# Calculated maximum shift of a host atom, gap between filled and empty levels and outward shift of the neighbours for sulfur vacancies

This memo covers 18 sulfur vacancies. For each one the table gives maximum shift of a host atom, gap between filled and empty levels and outward shift of the neighbours, as calculated with PBE+D3(BJ) in GPAW.

| crystal | crystal structure | defect | max. shift of a host atom (Å) | gap between filled and empty levels (eV) | mean outward shift of neighbours (Å) |
|---|---|---|---|---|---|
| GaS | R-3m | S vacancy, cell of 27 atoms | 0.3 | 0.883 | -0.26 |
| Bi4Te3S3 | Cm | S vacancy (site 2 of 3), cell of 29 atoms | 0.4 | 0.550 | -0.05 |
| GaIn3Se2S2 | P3m1 | S vacancy (site 1 of 2), cell of 31 atoms | 0.2 | 0.527 | -0.23 |
| W4TeS7 | P3m1 | S vacancy (site 7 of 7), cell of 35 atoms | 0.0 | 0.451 | -0.03 |
| W2TeS3 | P3m1 | S vacancy (site 2 of 3), cell of 23 atoms | 0.1 | 0.450 | -0.07 |
| WMoS4 | R3m | S vacancy (site 3 of 4), cell of 23 atoms | 0.1 | 0.402 | -0.04 |
| W3MoS8 | P-6m2 | S vacancy (site 3 of 4), cell of 47 atoms | 0.1 | 0.376 | -0.05 |
| WMoTe2S2 | P3m1 | S vacancy (next to 3 W), cell of 23 atoms | 0.1 | 0.371 | -0.07 |
| WMo3Se2S6 | Cm | S vacancy (site 2 of 6), cell of 23 atoms | 0.1 | 0.308 | -0.03 |
| Mo4SeS7 | Pm | S vacancy (site 5 of 7), cell of 23 atoms | 0.0 | 0.167 | -0.03 |
| MoSeS | P6_3mc | S vacancy, cell of 23 atoms | 0.0 | 0.151 | -0.03 |
| WMo3Se5S3 | P3m1 | S vacancy (site 1 of 3), cell of 35 atoms | 0.1 | 0.096 | 0.01 |
| TiSn2Se2S4 | P-3m1 | S vacancy (next to 3 Sn), cell of 35 atoms | 0.2 | 0.000 | -0.02 |
| WTeS | P-6m2 | S vacancy, cell of 23 atoms | 0.0 | 0.000 | -0.02 |
| WMoTeS3 | P3m1 | S vacancy (site 1 of 3), cell of 23 atoms | 0.0 | 0.000 | -0.01 |
| MoTeS | P-3m1 | S vacancy, −0.8% biaxial strain in the (0001) plane, cell of 23 atoms | 0.0 | 0.000 | -0.02 |
| W4Te3S5 | Pm | S vacancy (site 1 of 5), cell of 23 atoms | 0.0 | 0.000 | -0.03 |
| Mo2TeSe2S | P3m1 | S vacancy, cell of 23 atoms | 0.0 | 0.000 | -0.02 |

In most cases a larger gap between filled and empty levels goes along with a smaller outward shift of the neighbours. Compare the S vacancy in W4TeS7 with the S vacancy in WMoTe2S2: the S vacancy in W4TeS7 has the larger gap between filled and empty levels, 0.451 eV against 0.371 eV, and still its outward shift of the neighbours is larger, -0.03 Å against -0.07 Å.